Using SIESTA 5.4.2 and AM05, we calculated the mean nearest-neighbour distance and maximum atomic spin moment for 9 crystals that contain cobalt, and the table shows the results. Mean atomic masses need no calculations of this kind, since the formula fixes them.

```json
[
  {"crystal": "LiCoF4", "structure": "P2_1/c", "mean nearest-neighbour distance (Å)": 1.926, "max. spin moment of an atom (μB)": 3.1, "mean atomic mass (u)": 24},
  {"crystal": "KCoO4", "structure": "I4_1/a", "mean nearest-neighbour distance (Å)": 1.837, "max. spin moment of an atom (μB)": 0.9, "mean atomic mass (u)": 27},
  {"crystal": "KCoF3", "structure": "P4/mmm", "mean nearest-neighbour distance (Å)": 2.194, "max. spin moment of an atom (μB)": 2.6, "mean atomic mass (u)": 31},
  {"crystal": "Al2CoNi", "structure": "Heusler", "mean nearest-neighbour distance (Å)": 2.467, "max. spin moment of an atom (μB)": 0.0, "mean atomic mass (u)": 43},
  {"crystal": "Fe2Co", "structure": "Fmmm", "mean nearest-neighbour distance (Å)": 2.411, "max. spin moment of an atom (μB)": 2.5, "mean atomic mass (u)": 57},
  {"crystal": "CaCoNiAs2", "structure": "I-4m2", "mean nearest-neighbour distance (Å)": 2.486, "max. spin moment of an atom (μB)": 0.6, "mean atomic mass (u)": 62},
  {"crystal": "CaCoNiSb2", "structure": "I-4m2", "mean nearest-neighbour distance (Å)": 2.651, "max. spin moment of an atom (μB)": 0.5, "mean atomic mass (u)": 80},
  {"crystal": "Co3Pb2S2", "structure": "R-3m", "mean nearest-neighbour distance (Å)": 2.323, "max. spin moment of an atom (μB)": 0.3, "mean atomic mass (u)": 94},
  {"crystal": "CaCoNiBi2", "structure": "I-4m2", "mean nearest-neighbour distance (Å)": 2.739, "max. spin moment of an atom (μB)": 0.8, "mean atomic mass (u)": 115}
]
```

No crystal in the table exceeds the mean nearest-neighbour distance of CaCoNiBi2, at 2.739 Å, and none falls below that of KCoO4, at 1.837 Å. The mean nearest-neighbour distance generally follows the mean atomic mass. Crystals with a higher mean atomic mass mostly show a larger mean nearest-neighbour distance, even if not all of them do. The trend does not hold for Co3Pb2S2 and Al2CoNi. With 94 u against 43 u, Co3Pb2S2 is the one whose mean atomic mass is higher, but its mean nearest-neighbour distance is smaller (2.323 Å against 2.467 Å). Down the group, the mean nearest-neighbour distance climbs steadily: CaCoNiAs2 2.486 Å, CaCoNiSb2 2.651 Å, CaCoNiBi2 2.739 Å.